The volume per atom and density of 12 crystals of three elements were calculated with PET-OMAD-S in UPET and are tabulated below. Unlike the other quantities, the mean atomic mass is taken from the formula rather than calculated.

| crystal | volume per atom (Å³) | density (g/cm³) | mean atomic mass (u) |
|---|---|---|---|
| GePb3Se4 (P4/mmm) | 26.88 | 7.801 | 126.3 |
| GaAgTe2 (Ima2) | 30.38 | 5.913 | 108.2 |
| Ti2IrMo (Heusler) | 14.73 | 10.821 | 96.0 |
| MgZn7O8 (C2/m) | 9.67 | 6.547 | 38.1 |
| SiGePb2 (C2/m) | 30.51 | 7.010 | 128.8 |
| ZrTa6C7 (Immm) | 11.15 | 13.418 | 90.1 |
| Al5GaP6 (Cm) | 20.42 | 2.646 | 32.5 |
| MgCdTe2 (P4/mmm) | 26.39 | 6.166 | 98.0 |
| AlMo4C3 (P6_3/mmc) | 11.71 | 7.919 | 55.9 |
| Si5GeSn2 (Pmm2) | 23.52 | 3.975 | 56.3 |
| Pt2SiGe (P2_1/c) | 15.52 | 13.134 | 122.7 |
| HgPb2H6 (I4/mmm) | 12.16 | 9.425 | 69.0 |

Among these crystals the volume per atom is largest for SiGePb2 (30.51 Å³) and smallest for MgZn7O8 (9.67 Å³). A higher mean atomic mass tends to go with a larger volume per atom.

ZrTa6C7 departs from this: its mean atomic mass is higher than that of Al5GaP6 (90.1 u against 32.5 u), yet its volume per atom is smaller (11.15 Å³ against 20.42 Å³). Ti2IrMo and Si5GeSn2 also depart from the tendency: Ti2IrMo has the higher mean atomic mass (96.0 u against 56.3 u), yet its volume per atom is smaller (14.73 Å³ against 23.52 Å³). For the 4 crystals that contain germanium, the mean volume per atom is 24.11 Å³, against 17.08 Å³ for the others. The mean atomic mass of AlMo4C3 (55.9 u) is close to that of Si5GeSn2 (56.3 u), while the volume per atom is 11.71 Å³ and 23.52 Å³ respectively.